What follows is a table of minimum direct gap and electron affinity for 10 films with (010) faces, computed with PBE0@PBE in GPAW. All calculations start from structures already relaxed with r2SCAN.

\begin{tabular}{lrrrr}
\hline
crystal & crystal structure & film & minimum direct gap (eV) & electron affinity (eV) \\
\hline
In2O3(010) & Pbcn & 11.0 Å & 2.330 & 5.72 \\
Zn2BeSeS2(010) & Imm2 & 11.1 Å & 4.423 & 2.48 \\
Pb3Se2S(010) & Immm & 6.0 Å & 2.684 & 2.50 \\
Sr3P4(010) & Fdd2 & 4.3 Å & 2.720 & 1.23 \\
SiGe5(010) & Imm2 & 6.1 Å, H-capped & 2.778 & 2.64 \\
Al3As2P(010) & Imm2 & 11.9 Å & 2.912 & 3.76 \\
AlGaIn2P4(010) & Cm & 6.1 Å & 2.048 & 4.23 \\
AlGaIn4N6(010) & Cm & 10.2 Å & 2.342 & 3.97 \\
KClO3(010) & P2\_1/m & 11.2 Å & 7.766 & 0.57 \\
NaNO2(010) & Imm2 & 8.1 Å & 4.570 & 3.35 \\
\hline
\end{tabular}

Mostly, the crystals with a larger minimum direct gap show a smaller electron affinity. NaNO2(010) goes against this: its minimum direct gap is larger than that of Sr3P4(010) (4.570 eV against 2.720 eV), yet its electron affinity is larger, 3.35 eV against 1.23 eV. If you take the 3 crystals that contain indium, their electron affinity averages 4.64 eV, while the rest come to 2.36 eV. Of all entries, In2O3(010) shows the largest electron affinity, 5.72 eV, and KClO3(010) the smallest, 0.57 eV.